For 13 crystals that contain cadmium I ran r2SCAN calculations in VASP. The table gives the resulting band gaps. Before computing the values, I relaxed the structures with PBEsol. Unlike the other columns, the mean atomic mass needs no calculation. The formula gives it. I cannot tell from these calculations whether every crystal here can be made. Some of them exist only on paper.

| crystal | band gap (eV) | mean atomic mass (u) |
|---|---|---|
| Cd2GeSnO6 (R3) | 1.524 | 51.2 |
| MgCdAg2 (Heusler) | 0.000 | 88.1 |
| Ba3Sr2CdO6 (Pmmm) | 1.356 | 66.3 |
| MgCdO2 (P-4m2) | 1.527 | 42.2 |
| CdGeAsP (R3m) | 0.000 | 72.7 |
| CeCdPd (P-62m) | 0.000 | 119.6 |
| CdGeSbP (R3m) | 0.000 | 84.4 |
| Y2CdSe4 (P3m1) | 0.000 | 86.6 |
| Cd7Se2S5 (I-4m2) | 1.362 | 78.9 |
| Cd4Te2SeS (R3m) | 0.537 | 102.0 |
| Mg2ZnCdS4 (P4mm) | 1.150 | 44.3 |
| Mg5CdO6 (R3) | 2.940 | 27.5 |
| Cd5Te4Se (I-4) | 1.214 | 115.1 |

Crystals with a larger band gap mostly have a lower mean atomic mass. One exception: Cd5Te4Se has a larger band gap than CdGeAsP, 1.214 eV against 0.000 eV, but its mean atomic mass is higher, 115.1 u against 72.7 u. Mean band gap: 1.837 eV for the 4 crystals that contain oxygen, 0.474 eV for the rest.